Each row of the table is one of 8 crystals that contain nitrogen, and the columns give the density of states near the Fermi level and maximum atomic spin moment. These numbers were not measured but calculated, with LAK in VASP. Before these calculations, the crystal structures had been relaxed with PBE.

| crystal | DOS within 0.2 eV of the Fermi level (states/eV per atom) | max. spin moment of an atom (μB) |
|---|---|---|
| La2MoN2O2 (P-6m2) | 0.121 | 1.31 |
| Zr2HfVN4 (P4mm) | 0.279 | 2.16 |
| Zr2HfCrN4 (P4mm) | 0.291 | 3.14 |
| TiW3CN3 (P3m1) | 0.338 | 0.62 |
| VPbSbN (P3m1) | 0.378 | 1.58 |
| ZrTiN2 (P-6m2) | 0.497 | 0.54 |
| Mn6PtRuN2 (P4/mmm) | 0.703 | 3.56 |
| VNi3N (Pm-3m) | 0.878 | 2.22 |

Sorting the crystals by maximum atomic spin moment does not bring any order into the density of states near the Fermi level. In this table, the two properties are not clearly related. Of all the crystals in the table, VNi3N has the highest density of states near the Fermi level, at 0.878 states/eV per atom, and La2MoN2O2 has the lowest density of states near the Fermi level, at 0.121 states/eV per atom.